**Calculated values: maximum zone-centre phonon frequency without LO shift and minimum optical phonon frequency of crystals of space group Cm**

Here are maximum zone-centre phonon frequency without LO shift and minimum optical phonon frequency of 12 crystals of space group Cm. Every number comes from a PET-MAD-S 1.6 calculation in UPET 0.3.1.

```json
[
  {"crystal": "ScAl4InN6", "max. phonon at Γ, no LO shift (cm⁻¹)": 732.65, "min. optical phonon at Γ (cm⁻¹)": 166},
  {"crystal": "Li2HgSiTeSe3", "max. phonon at Γ, no LO shift (cm⁻¹)": 421.05, "min. optical phonon at Γ (cm⁻¹)": 37},
  {"crystal": "In8AsP7", "max. phonon at Γ, no LO shift (cm⁻¹)": 326.30, "min. optical phonon at Γ (cm⁻¹)": 51},
  {"crystal": "YAlIn2N4", "max. phonon at Γ, no LO shift (cm⁻¹)": 676.74, "min. optical phonon at Γ (cm⁻¹)": 97},
  {"crystal": "Zn7Te5SeS", "max. phonon at Γ, no LO shift (cm⁻¹)": 287.51, "min. optical phonon at Γ (cm⁻¹)": 48},
  {"crystal": "AlInSbN", "max. phonon at Γ, no LO shift (cm⁻¹)": 726.21, "min. optical phonon at Γ (cm⁻¹)": 31},
  {"crystal": "Zr6HfCN6", "max. phonon at Γ, no LO shift (cm⁻¹)": 570.07, "min. optical phonon at Γ (cm⁻¹)": 125},
  {"crystal": "Ta3VO10", "max. phonon at Γ, no LO shift (cm⁻¹)": 1060.19, "min. optical phonon at Γ (cm⁻¹)": -109},
  {"crystal": "Si4Ge5Sn2C", "max. phonon at Γ, no LO shift (cm⁻¹)": 565.46, "min. optical phonon at Γ (cm⁻¹)": 54},
  {"crystal": "W2MoSi5Ge", "max. phonon at Γ, no LO shift (cm⁻¹)": 421.71, "min. optical phonon at Γ (cm⁻¹)": 160},
  {"crystal": "Ge4Sn3Te6Se", "max. phonon at Γ, no LO shift (cm⁻¹)": 179.24, "min. optical phonon at Γ (cm⁻¹)": 28},
  {"crystal": "TaWMo2As6", "max. phonon at Γ, no LO shift (cm⁻¹)": 294.81, "min. optical phonon at Γ (cm⁻¹)": 85}
]
```

In this set, minimum optical phonon frequency does not follow maximum zone-centre phonon frequency without LO shift in any clear way.

A negative phonon frequency here is the usual way of writing an imaginary one. It indicates that the structure is not stable in this form. Whether every crystal listed can be made is not something these calculations tell you. Some are known only as calculated structures.